# Mean nearest-neighbour distance, Poisson's ratio, Young's modulus and elastic constant C12 calculated for crystals of two elements

We report here the mean nearest-neighbour distance, Poisson's ratio, Young's modulus and elastic constant C12 of 13 crystals of two elements, as calculated at the SevenNet-l3i5 level in SevenNet.

```
crystal     structure  mean nearest-neighbour distance (Å)  Poisson's ratio  Young's modulus (GPa)  C12 (GPa)
Ba2Si    antifluorite                                3.497           0.3413                     23         13
PtPb2            P31m                                2.850           0.3520                     23         25
SiSn         wurtzite                                2.633           0.2752                     67         32
Ge3Pb           P-4m2                                2.579           0.3741                     38         39
GeSn         wurtzite                                2.665           0.3648                     45         42
La3Pd2            R-3                                3.008           0.4598                     11         45
Ti2Ni    antifluorite                                2.524           0.4316                     35         65
LaB6            Pm-3m                                1.858           0.2934                    219         81
Fe3Si           Pm-3n                                2.313           0.3362                    179         92
Fe7Cu           Fm-3m                                2.565           0.3564                     91        102
V2C         CdI2 type                                2.024           0.3383                    202        127
ThN         rock salt                                2.588           0.3490                    172        142
AuPt             R-3m                                2.860           0.4026                    112        162
```

Crystals with a higher elastic constant C12 generally have a higher Young's modulus as well. This tendency is not without exceptions. AuPt has a higher elastic constant C12 than LaB6 (162 GPa against 81 GPa), yet its Young's modulus is lower (112 GPa against 219 GPa). The highest elastic constant C12 in the table is that of AuPt (162 GPa), and the lowest is that of Ba2Si (13 GPa).